# Crystals of two elements: minimum optical phonon frequency and Young's modulus

Calculated values of minimum optical phonon frequency and Young's modulus for 17 crystals of two elements follow. Method: PET-OMat-S. Program: UPET 0.3.1.

| crystal | min. optical phonon at Γ (cm⁻¹) | Young's modulus (GPa) |
|---|---|---|
| Ir3Ru4 (R-3m) | 64.0 | 501 |
| FeRu3 (P6_3/mmc) | 106.6 | 400 |
| Ta6C5 (C2/m) | 125.5 | 382 |
| CoRh (P2/m) | 102.3 | 222 |
| Co3B (P-3m1) | 132.3 | 170 |
| Hf3As4 (I-43d) | 53.4 | 133 |
| LiTa3 (Pm-3n) | 65.5 | 119 |
| Ta3Te4 (C2/m) | 63.6 | 111 |
| NiSi2 (fluorite) | 293.1 | 108 |
| Ag3Pt (Pnnm) | 45.9 | 98 |
| In2Rh (P4/mmm) | 71.0 | 92 |
| YGa3 (Cu3Au type) | 77.7 | 82 |
| AgS3 (Im-3m) | 51.7 | 75 |
| MgAl4 (R-3m) | 92.8 | 70 |
| ErSc (WC type) | 101.3 | 67 |
| CoCu2 (fluorite) | 169.2 | 32 |
| SiPb11 (P1) | 17.3 | 23 |

The highest minimum optical phonon frequency belongs to NiSi2 (293.1 cm⁻¹), the lowest minimum optical phonon frequency to SiPb11 (17.3 cm⁻¹). The minimum optical phonon frequency shows no clear dependence on the Young's modulus in these data.